The table below lists density of states near the Fermi level and maximum atomic spin moment for 10 point defects in crystals that contain cobalt, all calculated with PBE in GPAW.

| crystal | crystal structure | defect | DOS within 0.4 eV of the Fermi level (states/eV per atom) | max. spin moment of an atom (μB) |
|---|---|---|---|---|
| Al2CoNi | P4/mmm | 25% Au | 0.46 | 0.661 |
| Co2Cu2SbAs | P4mm | Cu-on-Sb antisite, cell of 24 atoms | 0.65 | 0.000 |
| CoTe2 | Pnnm | Zn-doped, cell of 24 atoms | 0.70 | 0.001 |
| CaCo2P2 | I4/mmm | Co-on-P antisite, cell of 25 atoms | 0.75 | 0.822 |
| Fe2Co21B6 | Fm-3m | B interstitial, cell of 30 atoms | 0.95 | 2.842 |
| Co2B | I4/mcm | 25% Pd | 1.06 | 1.117 |
| Co | I4/mmm | H interstitial, +2.4% biaxial strain in the (001) plane, cell of 28 atoms | 1.15 | 1.692 |
| YCo4Si | P-6m2 | 16.7% Bi | 1.17 | 1.488 |
| FeCoNi | P3m1 | Ni-on-Fe antisite, +1.5% biaxial strain in the (0001) plane, cell of 27 atoms | 1.19 | 2.598 |
| Co2Ir | Immm | Co vacancy, +4.5% biaxial strain in the (010) plane, cell of 23 atoms | 1.56 | 1.576 |

The Co vacancy in Co2Ir shows the highest density of states near the Fermi level in the table (1.56 states/eV per atom), while Al2CoNi with 25% Au shows the lowest (0.46 states/eV per atom). In most cases, a crystal whose density of states near the Fermi level is higher also has a larger maximum atomic spin moment. Against the trend, YCo4Si with 16.7% Bi combines a higher density of states near the Fermi level than the B interstitial in Fe2Co21B6 (1.17 states/eV per atom versus 0.95 states/eV per atom) with a smaller maximum atomic spin moment (1.488 μB versus 2.842 μB).